# Calculated distance to the site's neighbours and substitution energy of point defects in crystals that contain barium

Below are 9 point defects in crystals that contain barium. For each one, unnamed-code calculations at the r2SCAN+rVV10 level give the distance to the site's neighbours and substitution energy shown.

```
crystal	crystal structure	defect	mean distance to neighbours (Å)	substitution energy (eV)
BaZrO3	I4/mcm	Bi-doped, cell of 40 atoms	2.19	8.764
Ba3HfTi2O9	Pmm2	K-doped, cell of 30 atoms	2.91	4.726
BaO2	I4/mmm	B-doped, cell of 24 atoms	1.29	3.201
Ba2MgAs2	Cmc2_1	Cs-doped, cell of 30 atoms	3.50	2.773
Ba2In2O5	Ima2	Zn-doped, cell of 36 atoms	2.16	2.278
Ba3P4	Fdd2	Y-doped, cell of 28 atoms	3.07	0.571
BaBiO3	R-3	Pb-doped, cell of 30 atoms	2.18	0.448
BaCuSi2P3	P2_1/m	Al-doped, cell of 28 atoms	2.39	0.101
BaTiO3	P4mm	Y-doped, cell of 40 atoms	2.75	-0.297
```

Bi-doped BaZrO3 has the highest substitution energy in the table, 8.764 eV, and Y-doped BaTiO3 has the lowest, −0.297 eV. The distance to the site's neighbours and the substitution energy show no clear relation in this table. The distance to the site's neighbours is 2.19 Å for Bi-doped BaZrO3 and 2.18 Å for Pb-doped BaBiO3, almost equal. The substitution energy, however, is 8.764 eV for Bi-doped BaZrO3 and 0.448 eV for Pb-doped BaBiO3. We treat the defects as neutral and take the pure elements as the source and sink for added or removed atoms.